Calculated density of states near the Fermi level and mean nearest-neighbour distance of crystals that contain iridium

Below are calculated values of the density of states near the Fermi level and mean nearest-neighbour distance for 16 crystals that contain iridium. The method is vdW-DF-cx, and the program is SIESTA. The mean atomic mass is not a result of the calculations. It follows from the formula.

| crystal | DOS within 0.2 eV of the Fermi level (states/eV per atom) | mean nearest-neighbour distance (Å) | mean atomic mass (u) |
|---|---|---|---|
| Co2AgIr (P4/mmm) | 1.331 | 2.6116 | 104 |
| CuIr (R-3m) | 1.159 | 2.6175 | 128 |
| K2IrF6 (P-3m1) | 0.818 | 2.1522 | 43 |
| Al3Ir5 (Cmmm) | 0.766 | 2.6027 | 130 |
| Ti2AlCo2Ir (Amm2) | 0.765 | 2.5349 | 72 |
| Ta5NbPtIr (Pmm2) | 0.714 | 2.6310 | 173 |
| HfIr3 (Cu3Au type) | 0.690 | 2.7828 | 189 |
| LiIr (WC type) | 0.649 | 2.6492 | 100 |
| Al3NiRhIr (P3m1) | 0.538 | 2.5397 | 72 |
| TiIr3Si3Ge (Pm) | 0.477 | 2.4369 | 98 |
| Al3NiIrRu (P3m1) | 0.410 | 2.5352 | 72 |
| NbIr3 (Cu3Au type) | 0.396 | 2.7515 | 167 |
| LiIn2Ir (Heusler) | 0.376 | 2.8189 | 107 |
| LaIrSi3 (I4mm) | 0.325 | 2.5433 | 83 |
| InCuAgIr (Pmmm) | 0.275 | 2.7468 | 120 |
| CoPtIr2Si4 (Pm) | 0.267 | 2.3735 | 94 |

The table shows a link between the two properties. A larger mean nearest-neighbour distance mostly comes with a higher mean atomic mass. The tendency fails for LiIn2Ir and Ta5NbPtIr. Of the two, LiIn2Ir has the larger mean nearest-neighbour distance, with 2.8189 Å against 2.6310 Å. But the mean atomic mass of LiIn2Ir is lower: 107 u against 173 u. For Ta5NbPtIr and LiIr, the mean nearest-neighbour distance is nearly the same, 2.6310 Å against 2.6492 Å. The mean atomic mass differs clearly, 173 u against 100 u.